The following table holds calculated values. It gives the work function and density of states near the Fermi level for 6 films with (0001) faces. The calculations used PBEsol in GPAW. All structures had already been relaxed with PBE. This is a different method from the one used for the values.

| crystal | crystal structure | film | work function (eV) | DOS within 0.2 eV of the Fermi level (states/eV per atom) |
|---|---|---|---|---|
| Mg3Au(0001) | – | 13 Å, Mg at the surface | 3.353 | 0.339 |
| Ti(0001) | hcp | 13.9 Å | 4.459 | 1.523 |
| LiZn3(0001) | P6_3/mmc | 6.6 Å | 4.242 | 0.378 |
| Ga3Ni2(0001) | P-3m1 | 4.9 Å | 4.667 | 0.558 |
| Co(0001) | – | 12 Å, Co at the surface | 5.093 | 0.850 |
| Al3Pd2(0001) | P-3m1 | 20.9 Å | 4.283 | 0.237 |

No crystal in the table has a work function above that of Co(0001), which is 5.093 eV. None has a work function below that of Mg3Au(0001), which is 3.353 eV. The table shows a tendency. The density of states near the Fermi level mostly grows with the work function. Ga3Ni2(0001) and Ti(0001) go against this tendency. The work function of Ga3Ni2(0001) is larger, at 4.667 eV against 4.459 eV. Yet its density of states near the Fermi level is lower, at 0.558 states/eV per atom against 1.523 states/eV per atom.